The table lists the minimum direct gaps of 7 crystals of space group R-3, calculated with PBE+D3 in Quantum ESPRESSO. The atomic positions and cell shapes come from an earlier relaxation with PBEsol. Unlike the other columns, the mean atomic mass requires no calculation beyond the formula.

```
crystal  minimum direct gap (eV)  mean atomic mass (u)
LiPF6                       7.96                 18.99
Al2O3                       5.83                 20.39
LiAsF6                      5.35                 24.48
LiSbF6                      5.13                 30.34
LiBiF6                      2.87                 41.24
SiGe3O8                     1.69                 31.16
Cu3BiS3                     0.70                 70.83
```

A larger minimum direct gap mostly goes with a lower mean atomic mass in these crystals. The trend does not hold for LiBiF6 relative to SiGe3O8: minimum direct gap 2.87 eV against 1.69 eV, mean atomic mass 41.24 u against 31.16 u. The crystal with the larger minimum direct gap thus has the higher mean atomic mass. The 4 crystals that contain fluorine have a mean minimum direct gap of 5.33 eV, the remaining ones 2.74 eV.